**A look at net spin moment per atom and mean nearest-neighbour distance in crystals of three elements**

For 8 crystals of three elements, the net spin moment per atom and mean nearest-neighbour distance listed here come from calculations with PBE, carried out in VASP 6.6.1. The mean atomic mass listed in the table is not a result of the calculations. It follows directly from the chemical formula.

```
crystal   structure  net moment per atom (μB)  mean atomic mass (u)  mean nearest-neighbour distance (Å)
Na2VF6         C2/m                      0.11                    23                                1.948
LiNiO2         Imma                      0.07                    24                                1.963
GaFe2Co3     P4/mmm                      1.63                    60                                2.459
Fe4Te3Se       Fmm2                      0.96                    86                                2.470
Mn2SeS         R-3m                      0.00                    55                                2.595
MnNi2Pd      I4/mmm                      1.26                    70                                2.616
FePd2Pt3       Pmmm                      0.66                   142                                2.721
TmYAg2      Heusler                      0.33                   118                                3.158
```

Na2VF6 has the smallest mean nearest-neighbour distance in the table (1.948 Å), and TmYAg2 the largest (3.158 Å). As a rule, crystals with a higher mean atomic mass here also have a larger mean nearest-neighbour distance, though the pattern is not without exceptions. The comparison between GaFe2Co3 and Mn2SeS breaks the pattern. The mean atomic mass is 60 u for GaFe2Co3 and 55 u for Mn2SeS, but the mean nearest-neighbour distance of GaFe2Co3, 2.459 Å, is smaller than the 2.595 Å found for Mn2SeS.